The table lists mean nearest-neighbour distance, formation energy and density for 9 crystals that contain lead, calculated with PBE in GPAW.

| crystal | structure | mean nearest-neighbour distance (Å) | formation energy (eV/atom) | density (g/cm³) |
|---|---|---|---|---|
| Ir6GePb | P-6m2 | 2.74 | 0.3322 | 19.022 |
| Sr2SnPbO6 | P4/mmm | 2.24 | -1.8672 | 6.744 |
| Pb4TeSe2S | Pmmm | 3.07 | -0.4973 | 7.796 |
| Hg2Pb | cubic Laves | 3.26 | 0.0771 | 12.233 |
| ScTaPb2S6 | Fm-3m | 2.63 | -0.8006 | 5.860 |
| NbPbO3 | cubic perovskite | 2.21 | -1.9902 | 8.537 |
| Li2SnPb | Heusler | 3.04 | -0.3046 | 6.522 |
| Ca4Li2PbBi | R-3m | 3.31 | -0.4439 | 4.218 |
| ZnPbS2 | I4/mcm | 2.59 | -0.5036 | 6.525 |

The mean nearest-neighbour distance ranges from 2.21 Å for NbPbO3 to 3.31 Å for Ca4Li2PbBi. On the whole, the formation energy is higher where the mean nearest-neighbour distance is larger. Ca4Li2PbBi is an exception: its mean nearest-neighbour distance is larger than that of Ir6GePb (3.31 Å against 2.74 Å), yet its formation energy is lower (-0.4439 eV/atom against 0.3322 eV/atom).